### Density of states near the Fermi level, volume per atom and density of crystals of space group P-3m1

For 8 crystals of space group P-3m1, the density of states near the Fermi level, volume per atom and density were calculated with r2SCAN in GPAW 26.7.0 and are given in the table.

```json
[
  {"crystal": "CaGa2H2", "DOS within 0.2 eV of the Fermi level (states/eV per atom)": 0.0, "volume per atom (Å³)": 14.372, "density (g/cm³)": 4.195},
  {"crystal": "Al3Cu2", "DOS within 0.2 eV of the Fermi level (states/eV per atom)": 0.2, "volume per atom (Å³)": 14.618, "density (g/cm³)": 4.726},
  {"crystal": "SrGa2H2", "DOS within 0.2 eV of the Fermi level (states/eV per atom)": 0.0, "volume per atom (Å³)": 15.769, "density (g/cm³)": 4.825},
  {"crystal": "BaGa2H2", "DOS within 0.2 eV of the Fermi level (states/eV per atom)": 0.0, "volume per atom (Å³)": 17.635, "density (g/cm³)": 5.250},
  {"crystal": "Al3CuPt", "DOS within 0.2 eV of the Fermi level (states/eV per atom)": 0.2, "volume per atom (Å³)": 15.508, "density (g/cm³)": 7.272},
  {"crystal": "Ga3Cu2", "DOS within 0.2 eV of the Fermi level (states/eV per atom)": 0.4, "volume per atom (Å³)": 15.050, "density (g/cm³)": 7.420},
  {"crystal": "Hf2NbCN2", "DOS within 0.2 eV of the Fermi level (states/eV per atom)": 0.3, "volume per atom (Å³)": 11.606, "density (g/cm³)": 11.682},
  {"crystal": "RhRu", "DOS within 0.2 eV of the Fermi level (states/eV per atom)": 1.2, "volume per atom (Å³)": 13.765, "density (g/cm³)": 12.303}
]
```

Where the density is higher, the density of states near the Fermi level is mostly higher too. BaGa2H2 goes against this: its density is higher than that of Al3Cu2 (5.250 g/cm³ against 4.726 g/cm³), yet its density of states near the Fermi level is lower (0.0 states/eV per atom against 0.2 states/eV per atom). For the 3 crystals that contain hydrogen, the mean density of states near the Fermi level is 0.0 states/eV per atom, against 0.5 states/eV per atom for the others.